The following entries cover 7 point defects in crystals that contain sulfur. Their distance to the site's neighbours, maximum atomic spin moment and maximum gap near the Fermi level are calculated values, obtained with r2SCAN+rVV10 in the unnamed code.

| crystal | crystal structure | defect | mean distance to neighbours (Å) | max. spin moment of an atom (μB) | max. gap near the Fermi level (eV) |
|---|---|---|---|---|---|
| S | P3_221 | Co-doped, cell of 27 atoms | 2.21 | 2.2 | 0.706 |
| HfS2 | CdI2 type | Ba-doped, cell of 27 atoms | 3.14 | 0.3 | 1.318 |
| Sb2S3 | Pnma | Cu-doped, cell of 40 atoms | 2.40 | 0.5 | 1.038 |
| ZnS | P6_3mc | Cr-doped, cell of 32 atoms | 2.37 | 3.5 | 1.121 |
| CuSbS2 | Pnma | Mn-doped, cell of 32 atoms | 2.39 | 4.2 | 0.716 |
| KCSN | Pbcm | O-doped, cell of 32 atoms | 1.22 | 0.2 | 1.787 |
| SnS2 | CdI2 type | 16.7% Li | 2.53 | 0.4 | 0.730 |

As a rule, though not without exceptions, the crystals whose maximum gap near the Fermi level is larger have the smaller maximum atomic spin moment. The tendency does not hold for Cr-doped ZnS and SnS2 with 16.7% Li. With a maximum gap near the Fermi level of 1.121 eV, Cr-doped ZnS exceeds SnS2 with 16.7% Li (0.730 eV), while its maximum atomic spin moment of 3.5 μB is larger than the 0.4 μB of SnS2 with 16.7% Li. Close agreement in maximum gap near the Fermi level between Co-doped S and Mn-doped CuSbS2 (0.706 eV against 0.716 eV) is not matched in maximum atomic spin moment, where the values are 2.2 μB and 4.2 μB.